VASP calculations with LAK gave the band gaps of the 19 crystals of space group R3m that contain selenium tabulated below. Geometries come from a prior relaxation with PBE. Mean atomic mass is derived from composition and is not a calculated result.

\begin{tabular}{lrr}
\hline
crystal & mean atomic mass (u) & band gap (eV) \\
\hline
Mg2Zn3Se5 & 63.96 & 2.4 \\
CdHgSeS & 106.01 & 0.3 \\
Cd2TeSe & 107.85 & 0.8 \\
MgCdSeS & 61.94 & 2.5 \\
SnPbTeSe & 133.12 & 0.6 \\
CdPbSeS & 107.66 & 1.4 \\
MgZn3HgSe5 & 81.59 & 1.0 \\
Mg4CdSe5 & 60.45 & 2.5 \\
Sn3Pb4Se2S5 & 107.37 & 0.5 \\
CuSbSe2 & 85.81 & 0.0 \\
ZnHgTeSe & 118.14 & 0.0 \\
ZnHg3Te3Se & 141.12 & 0.0 \\
Hg2TeSe & 151.94 & 0.0 \\
MgZnSe2 & 61.91 & 2.5 \\
NaBiTeSe & 109.64 & 1.7 \\
CdHgTeSe & 129.89 & 0.0 \\
Cd4Te3Se & 113.93 & 0.9 \\
ZnSn3Te3Se & 110.41 & 0.4 \\
ZnCd3Te3Se & 108.05 & 1.0 \\
\hline
\end{tabular}

Mean atomic mass and band gap tend to run opposite ways: a higher mean atomic mass mostly means a smaller band gap. Cd4Te3Se and CuSbSe2 run against the tendency. Cd4Te3Se has the higher mean atomic mass, 113.93 u against 85.81 u, yet the larger band gap, 0.9 eV against 0.0 eV.